Effective hole mass and volume per atom calculated for crystals that contain lithium

Calculated values of effective hole mass and volume per atom are given below for 9 crystals that contain lithium. All were obtained with PBE using GPAW 26.7.0.

| crystal | structure | hole mass (mₑ) | volume per atom (Å³) |
|---|---|---|---|
| Li4Br3Cl | Pm-3m | 1.17 | 20.01 |
| LiCuAgTeS3I | P1 | 0.67 | 24.83 |
| LiZnP | half-Heusler | 0.22 | 15.88 |
| Li2AlBS4 | I-4 | 0.59 | 17.66 |
| CsLiAu2S2 | C2/m | 1.09 | 32.91 |
| LiAgGeS3 | P2_1 | 1.66 | 21.94 |
| Li2Te | antifluorite | 0.47 | 23.12 |
| Li2GeSeS2 | Cc | 1.36 | 21.99 |
| NaLiSi2 | C2/c | 1.04 | 26.00 |

The volume per atom and the effective hole mass do not appear to be related in any clear way here.